Given: the substitution energy and distance to the site's neighbours of 12 selenium-doped crystals that contain phosphorus, as calculated with PET-OMAD-S in UPET.

```
crystal     crystal structure                                                               defect  substitution energy (eV)  mean distance to neighbours (Å)
AlInSbP                   R3m                                           Se-doped, cell of 28 atoms                     -1.24                            2.634
AlGa3Sb2P2                 Cm                                           Se-doped, cell of 32 atoms                     -0.94                            2.575
Nb4As3P                    Cm                                           Se-doped, cell of 48 atoms                      0.56                            2.586
SiP                         –                                    Se-doped, sheet, cell of 36 atoms                      0.26                            2.394
Ca3Ag3BiP2                P-6                                           Se-doped, cell of 27 atoms                     -0.59                            3.013
NbP                    I4_1md    Se-doped, −2% biaxial strain in the (001) plane, cell of 36 atoms                      0.50                            2.555
In6AsP5                  P3m1                                           Se-doped, cell of 36 atoms                     -0.43                            2.732
BaAl2P2              P6_3/mmc                                           Se-doped, cell of 30 atoms                     -0.56                            2.611
BaIr2P2                I4/mmm                                           Se-doped, cell of 25 atoms                      1.01                            2.623
InP                      Imm2  Se-doped, −1.2% biaxial strain in the (110) plane, cell of 32 atoms                     -0.54                            2.710
WP2                      C2/m                                           Se-doped, cell of 36 atoms                      1.09                            2.687
Ga2PN                    P3m1                                           Se-doped, cell of 36 atoms                     -0.32                            2.411
```

No clear link between substitution energy and distance to the site's neighbours appears in these data. The largest distance to the site's neighbours belongs to Se-doped Ca3Ag3BiP2, at 3.013 Å, and the smallest distance to the site's neighbours to Se-doped SiP, at 2.394 Å.